# Antimony vacancies: outward shift of the neighbours and maximum shift of a host atom

For 9 antimony vacancies, the outward shift of the neighbours and maximum shift of a host atom were calculated with the unnamed code at the r2SCAN+rVV10 level and are given in the table.

```
crystal      crystal structure                                      defect  mean outward shift of neighbours (Å)  max. shift of a host atom (Å)
ScNiSb            half-Heusler                Sb vacancy, cell of 47 atoms                                 0.124                            0.1
BiSb3Te5Se                 R3m  Sb vacancy (site 3 of 3), cell of 29 atoms                                -0.006                            0.2
Sr2GaSbO6                 I4/m                Sb vacancy, cell of 39 atoms                                 0.054                            0.2
GeSb4Te7                 P-3m1  Sb vacancy (site 2 of 2), cell of 35 atoms                                 0.027                            0.2
ScGe2SbTe5                P3m1                Sb vacancy, cell of 35 atoms                                -0.070                            0.3
GeBiSbTe4                  R3m                Sb vacancy, cell of 27 atoms                                -0.037                            0.3
InGe2SbTe5                P3m1                Sb vacancy, cell of 35 atoms                                -0.058                            0.4
GeSb2S4                    R3m  Sb vacancy (site 2 of 2), cell of 27 atoms                                 0.113                            0.5
Ga2GeSb2Te7               P3m1  Sb vacancy (site 2 of 2), cell of 35 atoms                                 0.508                            1.4
```

No clear relation between the maximum shift of a host atom and the outward shift of the neighbours can be seen in this table. Of all crystals in the table, the Sb vacancy in Ga2GeSb2Te7 has the largest outward shift of the neighbours, at 0.508 Å. The Sb vacancy in ScGe2SbTe5 has the smallest, at -0.070 Å.